What follows is a table of 8 crystals of space group Pmmm that contain oxygen together with their Debye temperature, lattice parameter c and lattice parameter b. The values are not measured but calculated, using PBEsol as implemented in VASP 6.6.1.

| crystal | elastic Debye temperature (K) | c (Å) | b (Å) |
|---|---|---|---|
| TiSi2SnO8 | 783 | 6.37 | 6.30 |
| Si2GeSnO8 | 781 | 6.30 | 6.19 |
| Ti2SiSnO8 | 721 | 6.51 | 6.45 |
| SnSiO4 | 681 | 6.47 | 6.36 |
| HfSi2SnO8 | 643 | 6.47 | 6.30 |
| GeSnO4 | 583 | 6.56 | 6.51 |
| TaNbO4 | 527 | 6.98 | 6.97 |
| ZrHf2SnO8 | 512 | 6.84 | 6.80 |

A tendency can be seen between the two properties, in that a larger lattice parameter c usually comes with a lower Debye temperature. The tendency does not hold everywhere. Compared with HfSi2SnO8, Ti2SiSnO8 has the larger lattice parameter c (6.51 Å against 6.47 Å) but a Debye temperature that is higher, 721 K against 643 K.